This table covers 10 crystals of space group I-4 that contain arsenic. The columns give density, mean nearest-neighbour distance and band gap, calculated with PBEsol using GPAW. The mean atomic mass comes directly from the formula, not from the calculations.

| crystal | density (g/cm³) | mean nearest-neighbour distance (Å) | mean atomic mass (u) | band gap (eV) |
|---|---|---|---|---|
| Cd2GeSnAs4 | 5.626 | 2.5171 | 89 | 0.00 |
| Ga4SbAs5 | 5.147 | 2.5065 | 78 | 0.00 |
| MgHgPb2As4 | 6.652 | 2.6442 | 117 | 0.00 |
| GaIn2SbAs4 | 5.290 | 2.5687 | 90 | 0.00 |
| MgZnGe2As4 | 4.710 | 2.4627 | 67 | 0.32 |
| AlGaIn2As4 | 5.126 | 2.5049 | 78 | 0.37 |
| AlAsS4 | 2.732 | 2.2077 | 38 | 1.38 |
| GaAsS4 | 3.236 | 2.2130 | 45 | 1.47 |
| InAsS4 | 3.525 | 2.2393 | 53 | 1.62 |
| BiAsO4 | 4.082 | 1.8002 | 58 | 3.31 |

Crystals with a larger mean nearest-neighbour distance mostly have a smaller band gap. InAsS4 and AlAsS4 go against the tendency. The mean nearest-neighbour distance is larger for InAsS4, at 2.2393 Å against 2.2077 Å. Its band gap is still larger, at 1.62 eV against 1.38 eV.

Calculations with PBEsol usually underestimate band gaps compared with measurement.